### Surface energy and mean nearest-neighbour distance for a set of films with (010) faces that contain antimony

Each of the 17 films with (010) faces that contain antimony below was calculated with MACE-MPA-0 in MACE 0.3.16, and the table gives the resulting surface energy and mean nearest-neighbour distance.

```
crystal,crystal structure,film,surface energy (J/m²),mean nearest-neighbour distance (Å)
GaInSb2(010),Cm,5.8 Å,0.189,2.92
Sb4Te5Se(010),Cm,8.5 Å,0.222,2.79
Sb4Te3Se3(010),C2/m,6.2 Å,0.300,2.73
GaIn2Sb2As(010),Imm2,13.5 Å,0.377,2.67
In3Sb2As(010),Imm2,20.3 Å,0.389,2.74
Ga3InSb2AsP(010),Cm,10.5 Å,0.443,2.49
Al3SbPN(010),Cm,3.6 Å,0.447,2.04
In3SbAsP(010),Imm2,6.6 Å,0.452,2.63
Ga3InSbAs3(010),Cm,6.3 Å,0.458,2.51
Al2GaSb3(010),Cm,6.5 Å,0.466,2.66
AlGa3SbAs3(010),Cm,4.1 Å,0.491,2.47
Al6Sb3As2P(010),Cm,6.2 Å,0.500,2.47
Ga3SbAs2(010),Imm2,6.2 Å,0.579,2.50
NiSb2(010),Pnnm,12.6 Å,0.604,2.54
FeSb2(010),Pnnm,9.8 Å,0.880,2.53
LaSbO4(010),Pbcn,12.9 Å,1.087,2.04
Ba2LaSbO6(010),C2/m,6.1 Å,1.151,2.17
```

Crystals with a larger mean nearest-neighbour distance mostly have a lower surface energy, though not in every case. Compare FeSb2(010) and Al3SbPN(010): the mean nearest-neighbour distance is 2.53 Å for FeSb2(010) and 2.04 Å for Al3SbPN(010), while the surface energy is 0.880 J/m² and 0.447 J/m². So here the larger mean nearest-neighbour distance goes with the higher surface energy. The surface energy is highest for Ba2LaSbO6(010) (1.151 J/m²) and lowest for GaInSb2(010) (0.189 J/m²).